## Table of distance to the site's neighbours and change in volume per atom for point defects in crystals that contain gadolinium

We consider 9 point defects in crystals that contain gadolinium. For each of them, distance to the site's neighbours and change in volume per atom were calculated with PET-OMat-S, using UPET.

| crystal | crystal structure | defect | mean distance to neighbours (Å) | change in volume (%) |
|---|---|---|---|---|
| LiGdSe2 | R-3m | Zr-doped, cell of 28 atoms | 2.7425 | -1.7 |
| GdVO4 | I4_1/amd | 25% W | 1.8701 | 2.4 |
| GdSb | rock salt | Pb-doped, cell of 32 atoms | 3.1757 | 0.2 |
| GdYSb2 | R-3m | Zr-doped, cell of 28 atoms | 3.0030 | -1.8 |
| GdBi2IO4 | P4/mmm | Y-doped, cell of 32 atoms | 2.4082 | -0.4 |
| GdP | rock salt | 6.25% S | 2.8990 | -0.3 |
| Gd2O3 | Ia-3 | Y-doped, cell of 40 atoms | 2.3067 | -0.3 |
| GdCo5 | P6/mmm | Y-doped, cell of 36 atoms | 3.0493 | -0.2 |
| GdPtBi | half-Heusler | Sb-doped, cell of 24 atoms | 2.8792 | -0.7 |

Sorting by the distance to the site's neighbours does not put the change in volume per atom in any clear order. The two quantities appear unrelated here.